Indium-doped crystals: distance to the site's neighbours and change in volume per atom

This table gives the distance to the site's neighbours and change in volume per atom of 6 indium-doped crystals. The figures were calculated, using HSE06 within VASP 6.6.1.

| crystal | crystal structure | defect | mean distance to neighbours (Å) | change in volume (%) |
|---|---|---|---|---|
| PbSe2 | I4/mcm | In-doped, cell of 24 atoms | 3.1313 | −1.18 |
| CdSe | rock salt | In-doped, cell of 54 atoms | 2.7873 | 0.35 |
| MgSe | rock salt | In-doped, cell of 54 atoms | 2.8103 | 1.05 |
| ZnCdSn2As4 | I-4 | In-doped, cell of 40 atoms | 2.6495 | 1.69 |
| AlAgO2 | P6_3/mmc | In-doped, cell of 32 atoms | 2.0999 | 4.21 |
| BN | zinc blende | In-doped, cell of 54 atoms | 1.9011 | 5.25 |

The distance to the site's neighbours ranges from 1.9011 Å for In-doped BN up to 3.1313 Å for In-doped PbSe2. As a general trend, a crystal with a larger change in volume per atom tends to have a smaller distance to the site's neighbours. One case running against this is In-doped MgSe, whose change in volume per atom (1.05 %) exceeds that of In-doped CdSe (0.35 %) while its distance to the site's neighbours (2.8103 Å) is larger than that of In-doped CdSe (2.7873 Å).